For 6 films with (001) faces that contain oxygen I ran PBE calculations in GPAW to get the minimum direct gap, electron affinity and ionisation energy. The values are in the table. The crystal structures had been relaxed with LDA before these calculations.

\begin{tabular}{lrrrrr}
\hline
crystal & crystal structure & film & minimum direct gap (eV) & electron affinity (eV) & ionisation energy (eV) \\
\hline
ZnSnO3(001) & C2/m & 17.4 Å & 1.5 & 6.2 & 7.65 \\
Ta2O5(001) & C2/m & 13.8 Å & 2.4 & 4.2 & 6.37 \\
TiO2(001) & P4\_2/mnm & 5.8 Å & 2.7 & 4.0 & 6.71 \\
ZrHfO4(001) & P2\_1/c & 10.7 Å & 3.6 & 2.9 & 6.50 \\
MgO(001) & rock salt & 8.3 Å & 3.7 & 1.5 & 5.16 \\
SiO2(001) & P4\_12\_12 & 6.8 Å & 3.8 & 4.1 & 7.88 \\
\hline
\end{tabular}

As a rough rule, a larger electron affinity comes with a smaller minimum direct gap in these crystals. SiO2(001) and ZrHfO4(001) do not fit the trend: electron affinity 4.1 eV against 2.9 eV, yet minimum direct gap 3.8 eV against 3.6 eV, so the minimum direct gap of SiO2(001) is larger. Of all rows, SiO2(001) shows the largest minimum direct gap, at 3.8 eV. The smallest minimum direct gap belongs to ZnSnO3(001), at 1.5 eV.